### Point defects in crystals that contain thallium and their maximum shift of a host atom and defect formation energy

The maximum shift of a host atom and defect formation energy of 7 point defects in crystals that contain thallium were computed with PET-OMat-S in UPET. The table collects the results.

| crystal | crystal structure | defect | max. shift of a host atom (Å) | defect formation energy (eV) |
|---|---|---|---|---|
| TlPd3 | I4/mmm | H interstitial, cell of 33 atoms | 0.0 | -0.45 |
| InTlSb4 | P6/mmm | Sb-on-Tl antisite, cell of 36 atoms | 0.1 | 0.81 |
| CsKTl2O2 | P-1 | Cs interstitial, cell of 37 atoms | 2.9 | 1.14 |
| TlI | CsCl type | I vacancy, cell of 31 atoms | 0.2 | 1.44 |
| TlPbI3 | Cmcm | I vacancy (site 2 of 2), cell of 29 atoms | 0.4 | 1.83 |
| Tl2Pt | I4/mcm | Tl interstitial, cell of 25 atoms | 2.9 | 1.90 |
| Tl2WCl6 | Fm-3m | H interstitial, cell of 37 atoms | 0.0 | 2.41 |

No clear relation between the defect formation energy and the maximum shift of a host atom is apparent in these data. The H interstitial in Tl2WCl6 has the highest defect formation energy, at 2.41 eV, and the H interstitial in TlPd3 the lowest, at -0.45 eV.

All defects are neutral, and their energies refer to exchange of atoms with the pure elements.